For this exercise we took 10 crystals of space group Pa-3 and calculated their mean nearest-neighbour distance and density with MACE-MPA-0, using MACE 0.3.16. The results are in the table. We did not calculate the mean atomic mass. It came straight from the formula of each crystal.

```
crystal  mean nearest-neighbour distance (Å)  mean atomic mass (u)  density (g/cm³)
ZrS2O6                                  1.61                    28            2.680
HfS2O6                                  1.61                    38            3.761
NiP2                                    2.23                    40            4.900
MgTe2                                   2.84                    93            5.164
ZrTe2                                   2.93                   115            6.261
PdSe2                                   2.50                    88            7.168
RuO2                                    2.02                    44            7.347
PdTe2                                   2.77                   121            7.984
HfO2                                    2.11                    70           10.117
OsSe2                                   2.49                   116           10.768
```

As a rule, a larger mean nearest-neighbour distance went along with a higher mean atomic mass in this table. The rule was a tendency, and it had exceptions. Not all crystals followed this. Compared with OsSe2, MgTe2 had a larger mean nearest-neighbour distance, 2.84 Å against 2.49 Å, and still a lower mean atomic mass, 93 u against 116 u.